Computed volume per atom and density for crystals that contain manganese

The table below collects the volume per atom and density for 11 crystals that contain manganese, computed with PBE in the unnamed code. One column doesn't come from the calculations at all. The mean atomic mass follows directly from each formula.

```
crystal             mean atomic mass (u)  volume per atom (Å³)  density (g/cm³)
MnCl3 (ReO3 type)                     40                  26.7              2.5
Mg3Mn (Cu3Au type)                    32                  19.8              2.7
MnF2 (P-3m1)                          31                  16.5              3.1
MnAl2 (fluorite)                      36                  16.0              3.8
Ba3Mn (Cu3Au type)                   117                  45.9              4.2
MnS (rock salt)                       43                  16.6              4.3
MnO (I4/mmm)                          35                  11.5              5.1
MnO (Pmmm)                            35                  11.1              5.3
Mn3O (Cu3Au type)                     45                  10.9              6.9
Mn3GeN (Pm-3m)                        50                  10.7              7.8
MnW2BiN (P4mm)                       129                  16.4             13.0
```

Nothing in the table has a volume per atom above that of Ba3Mn, 45.9 Å³, or below that of Mn3GeN, 10.7 Å³. As a rough rule in this table, a larger volume per atom goes along with a lower density, with some exceptions. Not every pair fits. With 16.4 Å³, MnW2BiN has a larger volume per atom than MnO (Pmmm) (11.1 Å³), and still its density of 13.0 g/cm³ is higher than that of MnO (Pmmm), 5.3 g/cm³. Even with the larger volume per atom, MnW2BiN comes out denser than MnO (Pmmm). Its atoms are heavier on average (129 u against 35 u), and with density being mean atomic mass over volume per atom, that is what does it. If you put Ba3Mn next to Mg3Mn, you see the tendency fail again. The volume per atom of Ba3Mn is larger (45.9 Å³ against 19.8 Å³), but its density (4.2 g/cm³) is higher than that of Mg3Mn (2.7 g/cm³). Look at the mean atomic masses, 117 u for Ba3Mn and 32 u for Mg3Mn. Density is that mass over the volume per atom, so the heavier atoms of Ba3Mn outweigh its larger volume per atom and make it the denser crystal. Here the method is PBE, which usually gives slightly larger volumes than measured and therefore slightly low densities.